Crystals that contain gallium: band gaps

Listed are 11 crystals that contain gallium together with their band gaps. The numbers come from calculations with evGW0@r2SCAN, run in VASP 6.6.1. The crystal structures were relaxed beforehand with HSE06, a different method from the one used for the values here. The mean atomic mass is not a calculated result. It follows directly from the chemical formula.

```
crystal      structure  mean atomic mass (u)  band gap (eV)
Ga3In2As5         Imm2                 81.34          0.873
MgGa2SiAs4        Ama2                 61.44          0.983
GaAlSb2           P3m1                 85.06          1.105
MgGa2SiAs4        Aem2                 61.44          1.174
GaInCdSiAs4        I-4                 78.09          1.185
Ga2In3P5         I-4m2                 63.88          1.797
GaAlAs2           P3m1                 61.64          1.840
AlGaAsP           Pmm2                 50.65          2.049
GaAlP2            P3m1                 39.66          2.372
Sc3Al4GaN8          Cm                 26.54          4.638
La2ScGaO6         C2/m                 48.85          5.996
```

Of all entries, La2ScGaO6 has the largest band gap (5.996 eV) and Ga3In2As5 has the smallest band gap (0.873 eV). As a rough rule in this set, the larger the band gap, the lower the mean atomic mass, with some pairs breaking the pattern. A case that breaks the pattern is GaInCdSiAs4. Its band gap of 1.185 eV is larger than the 0.983 eV of MgGa2SiAs4 (Ama2), and yet its mean atomic mass, at 78.09 u, is higher than the 61.44 u of MgGa2SiAs4 (Ama2). A mean band gap of 1.351 eV is found for the 6 crystals that contain arsenic, against 3.182 eV for the remaining ones.